# Cadmium interstitials: defect formation energy, maximum shift of a host atom and gap between filled and empty levels

Listed here are 17 cadmium interstitials with their defect formation energy, maximum shift of a host atom and gap between filled and empty levels, calculated with PBEsol in VASP 6.6.1.

```json
[
  {"crystal": "CdO", "crystal structure": "rock salt", "defect": "Cd interstitial, cell of 33 atoms", "defect formation energy (eV)": 6.27, "max. shift of a host atom (Å)": 0.546, "gap between filled and empty levels (eV)": 0.000},
  {"crystal": "ZnCdGe2O6", "crystal structure": "R3", "defect": "Cd interstitial, cell of 41 atoms", "defect formation energy (eV)": 4.18, "max. shift of a host atom (Å)": 0.430, "gap between filled and empty levels (eV)": 0.594},
  {"crystal": "Mg4ZnCdO6", "crystal structure": "Cm", "defect": "Cd interstitial, cell of 37 atoms", "defect formation energy (eV)": 3.96, "max. shift of a host atom (Å)": 2.128, "gap between filled and empty levels (eV)": 0.941},
  {"crystal": "CdS", "crystal structure": "rock salt", "defect": "Cd interstitial, cell of 33 atoms", "defect formation energy (eV)": 3.23, "max. shift of a host atom (Å)": 0.469, "gap between filled and empty levels (eV)": 0.000},
  {"crystal": "CaCdF4", "crystal structure": "R-3m", "defect": "Cd interstitial, cell of 25 atoms", "defect formation energy (eV)": 3.22, "max. shift of a host atom (Å)": 2.256, "gap between filled and empty levels (eV)": 2.830},
  {"crystal": "Mg2ZnCdO4", "crystal structure": "Pm", "defect": "Cd interstitial, cell of 33 atoms", "defect formation energy (eV)": 2.98, "max. shift of a host atom (Å)": 1.720, "gap between filled and empty levels (eV)": 0.784},
  {"crystal": "ZnCd3S4", "crystal structure": "P-43m", "defect": "Cd interstitial, cell of 33 atoms", "defect formation energy (eV)": 2.49, "max. shift of a host atom (Å)": 0.198, "gap between filled and empty levels (eV)": 0.919},
  {"crystal": "Mg5ZnCdSe7", "crystal structure": "Imm2", "defect": "Cd interstitial, cell of 29 atoms", "defect formation energy (eV)": 2.22, "max. shift of a host atom (Å)": 2.967, "gap between filled and empty levels (eV)": 0.000},
  {"crystal": "Zn2Cd2SeS3", "crystal structure": "P3m1", "defect": "Cd interstitial, cell of 33 atoms", "defect formation energy (eV)": 2.21, "max. shift of a host atom (Å)": 0.480, "gap between filled and empty levels (eV)": 0.000},
  {"crystal": "Cd2SeS", "crystal structure": "P3m1", "defect": "Cd interstitial, cell of 37 atoms", "defect formation energy (eV)": 1.78, "max. shift of a host atom (Å)": 0.160, "gap between filled and empty levels (eV)": 0.023},
  {"crystal": "Zn3CdTe4", "crystal structure": "P3m1", "defect": "Cd interstitial, cell of 33 atoms", "defect formation energy (eV)": 1.78, "max. shift of a host atom (Å)": 0.316, "gap between filled and empty levels (eV)": 0.058},
  {"crystal": "Cd2SnO4", "crystal structure": "Imma", "defect": "Cd interstitial, cell of 29 atoms", "defect formation energy (eV)": 1.73, "max. shift of a host atom (Å)": 2.007, "gap between filled and empty levels (eV)": 0.000},
  {"crystal": "ZnCd3Te4", "crystal structure": "P-43m", "defect": "Cd interstitial, cell of 33 atoms", "defect formation energy (eV)": 1.67, "max. shift of a host atom (Å)": 0.212, "gap between filled and empty levels (eV)": 0.465},
  {"crystal": "Rb2CdCl4", "crystal structure": "I4/mmm", "defect": "Cd interstitial, cell of 36 atoms", "defect formation energy (eV)": 1.33, "max. shift of a host atom (Å)": 0.562, "gap between filled and empty levels (eV)": 1.514},
  {"crystal": "Cd2AsP3", "crystal structure": "C2", "defect": "Cd interstitial, cell of 25 atoms", "defect formation energy (eV)": 1.26, "max. shift of a host atom (Å)": 0.275, "gap between filled and empty levels (eV)": 0.000},
  {"crystal": "Cd5HgSe3S3", "crystal structure": "P3m1", "defect": "Cd interstitial, cell of 37 atoms", "defect formation energy (eV)": 0.93, "max. shift of a host atom (Å)": 1.761, "gap between filled and empty levels (eV)": 0.549},
  {"crystal": "Cd2HgTe3", "crystal structure": "I-4m2", "defect": "Cd interstitial, cell of 31 atoms", "defect formation energy (eV)": 0.67, "max. shift of a host atom (Å)": 2.729, "gap between filled and empty levels (eV)": 0.469}
]
```

We find no clear link between the gap between filled and empty levels and the maximum shift of a host atom here. The maximum shift of a host atom ranges from 0.160 Å for the Cd interstitial in Cd2SeS to 2.967 Å for the Cd interstitial in Mg5ZnCdSe7.